**Mean nearest-neighbour distance and surface energy across films that contain aluminium**

Below are the mean nearest-neighbour distance and surface energy of 10 films that contain aluminium, all computed with PET-OMAD-S using UPET.

| crystal | crystal structure | film | mean nearest-neighbour distance (Å) | surface energy (J/m²) |
|---|---|---|---|---|
| AlGaIn2N4(010) | Cm | 5.0 Å | 1.9255 | 1.67 |
| Al3GaP2N2(11-20) | P3m1 | 8.7 Å | 2.0378 | 0.53 |
| Al2BP3(100) | I-4m2 | 5.4 Å | 2.1570 | 1.11 |
| Al3InP4(11-20) | P3m1 | 4.0 Å | 2.3301 | 0.74 |
| AlP(110) | zinc blende | 13.5 Å | 2.3468 | 1.02 |
| AlIn3As2P2(010) | Cm | 8.3 Å | 2.4700 | 0.64 |
| Al2Ga2InAs5(010) | Imm2 | 6.1 Å | 2.4739 | 0.69 |
| AlInSbP(11-20) | P3m1 | 8.5 Å | 2.4898 | 0.36 |
| Al2SbAs(11-20) | R3m | 8.4 Å | 2.4990 | 0.61 |
| GaAlSb2(11-20) | R3m | 4.4 Å | 2.6107 | 0.50 |

Mean nearest-neighbour distance and surface energy mostly run opposite: a larger mean nearest-neighbour distance usually comes with a lower surface energy. AlP(110) goes against this: its mean nearest-neighbour distance is larger than that of Al3GaP2N2(11-20) (2.3468 Å against 2.0378 Å), yet its surface energy is higher (1.02 J/m² against 0.53 J/m²). Mean surface energy: 0.49 J/m² for the 3 crystals that contain antimony, 0.91 J/m² for the others.